**Table of elastic constant C12 and volume per atom, crystals of space group Fd-3m**

For 16 crystals of space group Fd-3m I calculated elastic constant C12 and volume per atom with PET-OMat-S. The runs were done in UPET 0.3.1, and the results are in the table. Mean atomic mass is fixed by composition and is listed for reference, not as a result.

```
crystal,mean atomic mass (u),C12 (GPa),volume per atom (Å³)
Ni,59,144,11.329
Ge3N4,39,139,10.238
Co,59,132,11.401
Hg2Re2O7,81,128,13.106
Mg2Re2O7,48,104,11.799
KAlO2,25,82,16.410
RbAlO2,36,77,16.689
CsAlO2,48,72,17.268
Si2C,23,55,11.300
CsOs2S6,78,43,25.299
KTlO2,69,43,28.879
RbOs2S6,73,38,24.953
KOs2S6,68,36,24.684
MnS2,40,31,18.374
GaH3,18,16,12.704
MnTe2,103,8,27.238
```

Crystals with a larger volume per atom tend to have a lower elastic constant C12, though not without exceptions. Hg2Re2O7 goes against this: its volume per atom is larger than that of Si2C (13.106 Å³ against 11.300 Å³), yet its elastic constant C12 is higher (128 GPa against 55 GPa). A further exception is CsOs2S6 against GaH3. CsOs2S6 has 25.299 Å³ for volume per atom and GaH3 has 12.704 Å³, so CsOs2S6 has the larger volume per atom, while the elastic constant C12 of CsOs2S6 (43 GPa) is higher than that of GaH3 (16 GPa). Elastic constant C12 ranges from 8 GPa for MnTe2 to 144 GPa for Ni.